Mean nearest-neighbour distance, minimum optical phonon frequency and maximum zone-centre phonon frequency without LO shift for a set of crystals that contain antimony

Listed below are 12 crystals that contain antimony. For each, the mean nearest-neighbour distance, minimum optical phonon frequency and maximum zone-centre phonon frequency without LO shift were obtained by calculation with rVV10 in VASP.

| crystal | mean nearest-neighbour distance (Å) | min. optical phonon at Γ (cm⁻¹) | max. phonon at Γ, no LO shift (cm⁻¹) |
|---|---|---|---|
| Al2SbAs (R3m) | 2.556 | 58.31 | 340 |
| Sb2S3 (Pnma) | 2.568 | 20.56 | 314 |
| NbFeSb (half-Heusler) | 2.606 | 196.13 | 253 |
| NbCoSb (half-Heusler) | 2.613 | 181.22 | 215 |
| NbRuSb (half-Heusler) | 2.709 | 174.56 | 217 |
| Sb2As2S3 (R-3m) | 2.712 | -82.14 | 267 |
| Bi2Sb2S3 (R-3m) | 2.871 | 29.12 | 232 |
| GeSb2Te2S2 (R3m) | 2.872 | 37.08 | 223 |
| Ga4BiSb3 (I4mm) | 2.885 | 42.82 | 173 |
| PbSb2Te2S2 (R-3m) | 3.006 | 30.48 | 225 |
| GeSb4Te7 (P-3m1) | 3.080 | 10.15 | 161 |
| Tl4BiSb3 (I4/mmm) | 3.368 | -82.48 | 83 |

The maximum zone-centre phonon frequency without LO shift and the mean nearest-neighbour distance tend to move in opposite directions across the table. An exception is Bi2Sb2S3 compared with NbCoSb. Although Bi2Sb2S3 has the higher maximum zone-centre phonon frequency without LO shift, 232 cm⁻¹ against 215 cm⁻¹, its mean nearest-neighbour distance of 2.871 Å is larger than the 2.613 Å of NbCoSb. The tendency is also violated by PbSb2Te2S2 relative to NbRuSb. With 225 cm⁻¹, the maximum zone-centre phonon frequency without LO shift of PbSb2Te2S2 is higher than the 217 cm⁻¹ of NbRuSb, whereas the mean nearest-neighbour distance of PbSb2Te2S2 is larger, at 3.006 Å against 2.709 Å. Of all crystals listed, Al2SbAs has the highest maximum zone-centre phonon frequency without LO shift (340 cm⁻¹) and Tl4BiSb3 the lowest (83 cm⁻¹).

Negative values among the phonon frequencies in the table stand for imaginary frequencies, and these mark the structure as unstable in its present form.